Below are 7 films that contain iodine. Their ionisation energy, minimum direct gap and electron affinity were calculated using LDA as implemented in VASP 6.6.1. The crystal structures had been relaxed beforehand with PBEsol.

| crystal | crystal structure | film | ionisation energy (eV) | minimum direct gap (eV) | electron affinity (eV) |
|---|---|---|---|---|---|
| Li3ICl2(110) | I4/mmm | 13.7 Å | 6.3 | 4.74 | 1.81 |
| PbI2(001) | rutile | 4.7 Å | 6.3 | 2.46 | 3.84 |
| CsI3(010) | Pnma | 10.2 Å | 5.8 | 1.81 | 4.01 |
| Mg2AsI(11-20) | P3m1 | 6.2 Å | 5.1 | 0.83 | 4.34 |
| CsRbSiI5Br(010) | Imm2 | 15.9 Å | 5.8 | 0.23 | 5.53 |
| BaIF(100) | P4/nmm | 13.8 Å | 5.4 | 3.67 | 1.70 |
| Cs3I2Br(110) | P4/mmm | 9.4 Å | 5.2 | 3.39 | 1.83 |

The electron affinity generally runs against the minimum direct gap: where one is larger, the other is usually smaller. One exception is Li3ICl2(110), whose minimum direct gap of 4.74 eV is larger than the 3.67 eV of BaIF(100), whilst its electron affinity, 1.81 eV, is larger than 1.70 eV.